Table of density and mean nearest-neighbour distance for crystals that contain molybdenum

Calculated density and mean nearest-neighbour distance are given here for 11 crystals that contain molybdenum. The method is PET-OMat-S, and the program is UPET. No calculation enters the mean atomic mass. It is fixed by the composition.

| crystal | density (g/cm³) | mean nearest-neighbour distance (Å) | mean atomic mass (u) |
|---|---|---|---|
| W2Mo3 (C2/m) | 13.7 | 2.74 | 131 |
| ReMoTe2S2 (Imm2) | 7.5 | 2.51 | 100 |
| NbMo (P2/m) | 9.3 | 2.72 | 94 |
| Ta5MoC3N3 (P3m1) | 13.8 | 2.20 | 90 |
| Ni3Mo (Pmmn) | 9.6 | 2.52 | 68 |
| MoP (NiAs type) | 7.3 | 2.46 | 63 |
| BaWMoO6 (P312) | 5.8 | 2.06 | 57 |
| Ti3MoCN (Imm2) | 5.7 | 2.04 | 44 |
| TiMoN2 (Cc) | 7.1 | 2.13 | 43 |
| Mo2GeSnO8 (P4/mmm) | 6.8 | 2.16 | 43 |
| LiNbMoO6 (R3) | 4.4 | 1.87 | 32 |

At 13.8 g/cm³, Ta5MoC3N3 has the highest density in the table. At the other end stands LiNbMoO6, with 4.4 g/cm³. Crystals with a higher density mostly have a larger mean nearest-neighbour distance as well. The rule has exceptions. The tendency fails for Ta5MoC3N3 and NbMo. The density is 13.8 g/cm³ for Ta5MoC3N3 and 9.3 g/cm³ for NbMo. The mean nearest-neighbour distance is 2.20 Å for Ta5MoC3N3 and 2.72 Å for NbMo, so that of Ta5MoC3N3 is smaller. Averaged over the 3 crystals that contain oxygen, the density is 5.7 g/cm³. Averaged over the others, it is 9.2 g/cm³.